The table lists the work function and density of states near the Fermi level of 8 films that contain tungsten. All values were calculated with r2SCAN in VASP 6.6.1. The crystal structures had been relaxed with PBEsol before these calculations.

```
crystal	crystal structure	film	work function (eV)	DOS within 0.2 eV of the Fermi level (states/eV per atom)
AlWN2(11-20)	P3m1	7.4 Å	3.58	0.141
TiW(100)	Cmmm	7.8 Å	3.79	1.207
CoWP(001)	Pnma	13.4 Å	4.33	0.619
HfWO4(100)	Cmmm	6.8 Å	4.36	0.250
Hf3W(10-10)	–	11 Å, W at the surface	4.72	1.311
VW2Si6(001)	Immm	19.0 Å	4.90	0.416
TaNbW2O8(010)	Cmm2	7.0 Å	5.01	0.449
WSi2(101)	I4/mmm	11.9 Å	5.14	0.402
```

No clear link between the density of states near the Fermi level and the work function can be seen here. The density of states near the Fermi level ranges from 0.141 states/eV per atom for AlWN2(11-20) to 1.311 states/eV per atom for Hf3W(10-10).